The density and volume per atom given here for 9 crystals of space group P6/mmm that contain hydrogen are calculated values (PBE, the unnamed code). Values of the mean atomic mass were obtained from the formula, not from the calculations.

| crystal | density (g/cm³) | volume per atom (Å³) | mean atomic mass (u) |
|---|---|---|---|
| Pb4H | 8.5 | 32.34 | 165.96 |
| Tl2Sn2H5 | 7.1 | 16.81 | 72.36 |
| Zr3H | 5.5 | 20.60 | 68.67 |
| CsH2 | 3.9 | 19.35 | 44.98 |
| EuH4 | 3.5 | 14.69 | 31.20 |
| CsH5 | 3.4 | 11.39 | 22.99 |
| SnH2 | 3.1 | 21.30 | 40.24 |
| TiH4 | 2.8 | 6.16 | 10.38 |
| K2H5 | 0.6 | 31.58 | 11.89 |

For most pairs of crystals in the table, the one with the higher density also has the higher mean atomic mass. Although the density of EuH4 (3.5 g/cm³) is higher than that of SnH2 (3.1 g/cm³), the mean atomic mass of EuH4 (31.20 u) is lower than that of SnH2 (40.24 u). The volume per atom is 21.30 Å³ for SnH2 and 14.69 Å³ for EuH4. This difference outweighs the higher mean atomic mass of SnH2, which is therefore the less dense of the two. The highest density in the table is found for Pb4H, with 8.5 g/cm³. The lowest density is that of K2H5, with 0.6 g/cm³.